Below are MACE-MPA-0 results for 12 crystals of two elements. The calculations were run in MACE 0.3.16 and give the elastic constant C13, Debye temperature and longitudinal speed of sound of each crystal.

```
crystal,C13 (GPa),elastic Debye temperature (K),longitudinal speed of sound (km/s)
MgCl2 (I-42d),5,154.3,2.59
NaPb (P4/mmm),17,145.1,2.47
GeO2 (P3_221),27,345.1,4.34
AlAs (NiAs type),58,347.5,5.29
TaCu (WC type),71,155.4,3.44
NiSe (NiAs type),87,234.3,4.40
Sc2O3 (R-3c),98,676.4,8.46
TiAl (P4/mmm),102,562.4,7.56
CrSi2 (P6_422),136,757.8,8.81
ZrS (WC type),145,518.5,7.47
TaB2 (P6_3/mmc),200,698.7,7.53
Ni2Ir7 (P-31m),208,412.9,5.48
```

Of all crystals listed, Ni2Ir7 has the highest elastic constant C13 (208 GPa). MgCl2 has the lowest elastic constant C13 (5 GPa). Sorting by Debye temperature roughly sorts the crystals by elastic constant C13 as well. Where the Debye temperature is higher, the elastic constant C13 is usually higher. The trend does not hold for Sc2O3 and Ni2Ir7. Sc2O3 has a higher Debye temperature than Ni2Ir7 (676.4 K and 412.9 K). Its elastic constant C13 of 98 GPa is still lower than the 208 GPa of Ni2Ir7.